Calculations with r2SCAN in GPAW provided the effective hole mass and band gap of 8 crystals that contain selenium, which are summarized in the table below. Before these calculations, all structures were relaxed with r2SCAN+D3(BJ). Only the mean atomic mass is not a calculated quantity here. It is fixed by the formula.

```
crystal	structure	hole mass (mₑ)	mean atomic mass (u)	band gap (eV)
WSeS	P-3m1	0.75	98.3	1.0
NbSeSBr2	C2/m	1.82	72.7	1.2
Al8Te3Se3S2	Pm	0.34	56.2	1.3
HfSe2	CdI2 type	0.32	112.1	0.8
Zr2HfSe6	R-3	0.55	92.8	0.7
GaSe	R3m	0.32	74.3	1.5
Pt2SnSe4S2	C2	0.69	98.8	0.9
Ga2TeSe	P-3m1	0.26	86.5	1.0
```

There is a general tendency for the band gap to be smaller in crystals whose mean atomic mass is higher. Not every pair follows the rule. For Pt2SnSe4S2 the mean atomic mass is 98.8 u and for Zr2HfSe6 it is 92.8 u, yet the band gap of Pt2SnSe4S2 (0.9 eV) is larger than that of Zr2HfSe6 (0.7 eV). Among these crystals, GaSe has the largest band gap (1.5 eV), while Zr2HfSe6 has the smallest (0.7 eV).